# Calculated Fermi velocity, net spin moment per atom and degree of spin polarisation near the Fermi level of crystals of two elements

For 13 crystals of two elements, the Fermi velocity, net spin moment per atom and degree of spin polarisation near the Fermi level were calculated with AM05 using VASP 6.6.1, and the results are gathered in the following table. Structural relaxation had been performed earlier with PBEsol, and the resulting crystal structures were used as they were. It should be kept in mind that the mean atomic mass is determined by the formula and is not an outcome of the calculations.

| crystal | mean Fermi velocity (×10⁵ m/s) | net moment per atom (μB) | mean atomic mass (u) | degree of spin polarisation (%) |
|---|---|---|---|---|
| HfV (WC type) | 2.38 | 0.55 | 115 | 44.53 |
| Fe3Ni (Cu3Au type) | 2.50 | 1.81 | 57 | 9.43 |
| MnFe3 (P4/mmm) | 2.42 | 1.80 | 56 | 41.56 |
| Ni3Ir (Pmm2) | 1.80 | 0.50 | 92 | 39.94 |
| CoCu (NiAs type) | 3.12 | 0.76 | 61 | 65.81 |
| CoPd (CsCl type) | 2.35 | 1.11 | 83 | 87.92 |
| MnFe3 (Cmmm) | 2.96 | 1.80 | 56 | 42.20 |
| GaNi3 (Cu3Au type) | 2.28 | 0.19 | 61 | 39.87 |
| Mn3Ga (Cu3Au type) | 2.01 | 1.09 | 59 | 47.87 |
| CoNi (CsCl type) | 2.14 | 1.14 | 59 | 80.15 |
| GaFe3 (Cu3Au type) | 2.81 | 1.74 | 59 | 29.58 |
| CoCu (CsCl type) | 3.22 | 0.73 | 61 | 68.43 |
| FeCo (CsCl type) | 3.56 | 2.25 | 57 | 61.29 |

On the whole, crystals with a higher mean atomic mass tend to have a smaller net spin moment per atom, although the tendency is not without exceptions. HfV runs against this tendency: its mean atomic mass of 115 u is higher than that of GaNi3 (61 u), yet its net spin moment per atom, 0.55 μB, is larger than the 0.19 μB found for GaNi3. Of all the crystals listed, FeCo shows the largest net spin moment per atom (2.25 μB), while the smallest net spin moment per atom belongs to GaNi3 (0.19 μB). For the 5 crystals that contain iron, the net spin moment per atom averages 1.88 μB, whereas for the remaining crystals it averages 0.76 μB.